The following table gathers 10 crystals that contain hafnium. For each of them, the longitudinal speed of sound, transverse speed of sound and shear modulus were obtained by calculation with PET-OMat-S in UPET 0.3.1.

| crystal | longitudinal speed of sound (km/s) | transverse speed of sound (km/s) | shear modulus (GPa) |
|---|---|---|---|
| ZrHfTi3MoN6 (Cm) | 7.441 | 4.120 | 132.18 |
| ZrHfV2N4 (Cmmm) | 7.095 | 4.022 | 134.93 |
| HfCo (CsCl type) | 4.236 | 2.211 | 61.20 |
| K2HfMoO6 (P4/mmm) | 7.075 | 4.220 | 99.09 |
| ZrHf2MoO8 (Pmm2) | 5.897 | 3.245 | 88.68 |
| HfW5N6 (P-6m2) | 5.835 | 2.951 | 136.02 |
| ZrHf3N4 (C2/m) | 5.967 | 3.341 | 134.37 |
| HfNiRu2Si4 (Pm) | 5.529 | 2.772 | 60.48 |
| Hf2TiMoC4 (C2/m) | 7.056 | 4.232 | 180.37 |
| Zr2HfNbW4Si8 (Pm) | 5.656 | 3.078 | 89.17 |

The longitudinal speed of sound spans a range from 4.236 km/s for HfCo up to 7.441 km/s for ZrHfTi3MoN6. Crystals with a higher transverse speed of sound tend to have a higher longitudinal speed of sound as well, though the rule is not without exceptions. One departure from the rule is found in Hf2TiMoC4, whose transverse speed of sound of 4.232 km/s is higher than the 4.120 km/s of ZrHfTi3MoN6, while its longitudinal speed of sound of 7.056 km/s is lower than the 7.441 km/s of ZrHfTi3MoN6. Averaged over the 4 crystals that contain molybdenum, the longitudinal speed of sound comes to 6.867 km/s, compared with 5.720 km/s for the rest.